What this table holds is the effective hole mass, minimum direct gap and density of 17 crystals that contain indium. None of it is measured: every value comes from PBEsol calculations run in VASP 6.6.1.

| crystal | structure | hole mass (mₑ) | minimum direct gap (eV) | density (g/cm³) |
|---|---|---|---|---|
| ScAl2InO6 | P-3m1 | 1.574 | 3.09 | 4.84 |
| YAl2Ga2InP6 | Cm | 0.787 | 1.21 | 3.57 |
| In2Se3 | P6_1 | 0.732 | 0.99 | 5.40 |
| Al2InSbP2 | P3m1 | 0.216 | 0.48 | 3.93 |
| Al2In2SbP3 | Cmm2 | 0.165 | 0.36 | 4.17 |
| Y2Sc3InN6 | P3m1 | 0.406 | 1.07 | 5.69 |
| Al2In6AsP7 | P3m1 | 0.212 | 0.94 | 4.40 |
| AlGa3InAs4P | Cm | 0.309 | 0.52 | 4.88 |
| ScGa4InN6 | P3m1 | 0.643 | 0.99 | 5.78 |
| Al3InP4 | P-43m | 0.352 | 1.64 | 3.08 |
| MgAlInO4 | Imma | 1.409 | 2.63 | 4.88 |
| NaInBrCl | P4mm | 0.861 | 2.41 | 4.13 |
| AlGa3In2N6 | P31m | 0.380 | 1.23 | 6.10 |
| Na3In2F5 | I4/mmm | 1.642 | 1.87 | 4.34 |
| InAlN2 | Pmc2_1 | 0.484 | 1.34 | 5.53 |
| ScIn5N6 | Cm | 0.241 | 0.43 | 6.37 |
| ScAlGa4In2O12 | P1 | 0.899 | 2.15 | 5.55 |

Of all the crystals here, the density is highest for ScIn5N6 (6.37 g/cm³) and lowest for Al3InP4 (3.08 g/cm³). Sorting by density leaves the minimum direct gaps scattered, so for this set there is no clear link between them. ScAl2InO6 and AlGa3InAs4P have nearly the same density, 4.84 g/cm³ and 4.88 g/cm³, yet their minimum direct gaps are clearly apart, at 3.09 eV and 0.52 eV.